**Shear modulus and density of states near the Fermi level of crystals of four elements**

The table contains 10 crystals of four elements. For each crystal it shows the shear modulus and density of states near the Fermi level, calculated with PBEsol in the unnamed code.

| crystal | structure | shear modulus (GPa) | DOS within 0.2 eV of the Fermi level (states/eV per atom) |
|---|---|---|---|
| TiAlCuIr | F-43m | 57.33 | 0.83 |
| AlCu2AgTe4 | I-42m | 8.95 | 0.61 |
| Zr3Al3Ag2Pd | P-62m | 61.80 | 0.52 |
| Sr2VReO6 | Fm-3m | 99.09 | 0.42 |
| Ti2TaNbN4 | Cmmm | 183.74 | 0.42 |
| TaNb2CN2 | P-6m2 | 206.41 | 0.41 |
| ZrVWC2 | R3m | 140.92 | 0.33 |
| ZrZn4Sb2As2 | P4/mmm | 29.69 | 0.29 |
| HfTaNbC3 | P3m1 | 220.65 | 0.28 |
| BaAuSi2Ge | I4mm | 44.69 | 0.23 |

The shear modulus does not follow the density of states near the Fermi level in any clear way for these crystals. Of all crystals in the table, HfTaNbC3 has the highest shear modulus and AlCu2AgTe4 the lowest. Whether each of these crystals can be made is not something this kind of calculation can tell. Some of them exist only on paper.